The table lists density and mean nearest-neighbour distance for 11 crystals of space group Amm2, calculated with SevenNet-0+D3(BJ) in SevenNet 0.13.0. The column for mean atomic mass is computed from the formula alone.

| crystal | mean atomic mass (u) | density (g/cm³) | mean nearest-neighbour distance (Å) |
|---|---|---|---|
| ZrHf3O8 | 63 | 9.39 | 2.07 |
| BaSrHf2O6 | 68 | 7.88 | 2.24 |
| Ba2NbBiO6 | 67 | 6.61 | 2.15 |
| BaSrZr2O6 | 50 | 5.62 | 2.24 |
| BaSrTi2O6 | 42 | 5.51 | 2.07 |
| KLaTi2O6 | 37 | 5.12 | 2.08 |
| Li2TaNbO6 | 38 | 4.49 | 1.91 |
| Al4SiSnO10 | 26 | 4.21 | 1.83 |
| Na2TaNbO6 | 42 | 4.13 | 1.96 |
| KScTi2O6 | 28 | 3.86 | 1.97 |
| Rb3KNi2O4 | 48 | 3.63 | 2.16 |

Ba2NbBiO6 and Rb3KNi2O4 are nearly matched in mean nearest-neighbour distance, at 2.15 Å and 2.16 Å. Their mean atomic mass values, 67 u and 48 u, are not. The data show a tendency for mean atomic mass to increase with mean nearest-neighbour distance: entries with a larger mean nearest-neighbour distance mostly have a higher mean atomic mass. KLaTi2O6 and Na2TaNbO6 do not follow this tendency. KLaTi2O6 has the larger mean nearest-neighbour distance (2.08 Å against 1.96 Å), but its mean atomic mass is lower (37 u against 42 u). Likewise, BaSrZr2O6 has a larger mean nearest-neighbour distance than Ba2NbBiO6 (2.24 Å against 2.15 Å) and yet a mean atomic mass that is lower (50 u against 67 u). The results do not address whether each crystal can be made. Not all of them have been made, and some exist only on paper.